# Density of states near the Fermi level, mean nearest-neighbour distance and maximum atomic spin moment of crystals of four elements

Here are 12 crystals of four elements, each with its density of states near the Fermi level, mean nearest-neighbour distance and maximum atomic spin moment as calculated with MS2 in VASP 6.6.1.

\begin{tabular}{lrrrr}
\hline
crystal & structure & DOS within 0.2 eV of the Fermi level (states/eV per atom) & mean nearest-neighbour distance (Å) & max. spin moment of an atom (μB) \\
\hline
MnGaSe2Cl & P2/m & 0.0 & 2.5296 & 4.51 \\
MnGaSe2Br & P2/m & 0.0 & 2.5574 & 4.49 \\
MnGaSe2I & P2/m & 0.1 & 2.6005 & 4.43 \\
Ba2NbRuO6 & P4/mmm & 0.2 & 2.1677 & 0.83 \\
TaRuPb2O6 & P4/mmm & 0.2 & 2.1235 & 0.76 \\
CoRuSiGe & P4mm & 0.2 & 2.4752 & 1.00 \\
CoNiSiGe & P4mm & 0.3 & 2.4221 & 0.83 \\
Fe5Co3NiPt & P4mm & 0.7 & 2.4520 & 2.98 \\
NaNdMgHg & F-43m & 2.0 & 3.2608 & 3.22 \\
LiNdMgHg & F-43m & 2.1 & 3.1536 & 3.15 \\
KNdMgHg & F-43m & 2.2 & 3.4632 & 3.29 \\
RbNdMgHg & F-43m & 2.2 & 3.5459 & 3.32 \\
\hline
\end{tabular}

The largest maximum atomic spin moment belongs to MnGaSe2Cl (4.51 μB), the smallest maximum atomic spin moment to TaRuPb2O6 (0.76 μB). Crystals with a larger mean nearest-neighbour distance tend to have a larger maximum atomic spin moment as well.

NaNdMgHg and MnGaSe2Cl are an exception. NaNdMgHg has a larger mean nearest-neighbour distance than MnGaSe2Cl (3.2608 Å and 2.5296 Å), but a smaller maximum atomic spin moment (3.22 μB and 4.51 μB). Here is a further case. MnGaSe2Br has a mean nearest-neighbour distance of 2.5574 Å and a maximum atomic spin moment of 4.49 μB. KNdMgHg has a larger mean nearest-neighbour distance of 3.4632 Å, yet its maximum atomic spin moment is smaller, at 3.29 μB. Here is a series in which a single element moves down its group: MnGaSe2Cl 4.51 μB, MnGaSe2Br 4.49 μB, MnGaSe2I 4.43 μB. The maximum atomic spin moment goes down at every step. CoNiSiGe and Fe5Co3NiPt are almost level in mean nearest-neighbour distance, at 2.4221 Å and 2.4520 Å. In maximum atomic spin moment they are well apart, at 0.83 μB and 2.98 μB.